Each row gives the calculated ionisation energy and band gap for one of 8 films with (11-20) faces. The calculations used vdW-DF2, run in SIESTA. The geometries come from an earlier relaxation with PBE.

| crystal | crystal structure | film | ionisation energy (eV) | band gap (eV) |
|---|---|---|---|---|
| MnCdTe2(11-20) | R3m | 6.9 Å | 4.724 | 0.15 |
| Al5As3P2(11-20) | R3m | 6.0 Å | 5.440 | 0.58 |
| B2PN(11-20) | R3m | 7.3 Å | 5.384 | 0.62 |
| Ga2SbAs(11-20) | P3m1 | 8.4 Å | 5.010 | 0.97 |
| Ga2PN(11-20) | P3m1 | 7.1 Å | 5.581 | 1.01 |
| MgSnN2(11-20) | P3m1 | 3.5 Å | 5.663 | 1.27 |
| LiNbO3(11-20) | R3c | 10.4 Å | 7.004 | 3.04 |
| KCaCO3F(11-20) | P-6m2 | 7.7 Å | 5.886 | 3.76 |

Of all entries, LiNbO3(11-20) has the highest ionisation energy, at 7.004 eV. MnCdTe2(11-20) has the lowest, at 4.724 eV. The ionisation energy and the band gap broadly increase together across the table. An exception is Al5As3P2(11-20). With a higher ionisation energy than Ga2SbAs(11-20) (5.440 eV and 5.010 eV), it has the smaller band gap (0.58 eV and 0.97 eV).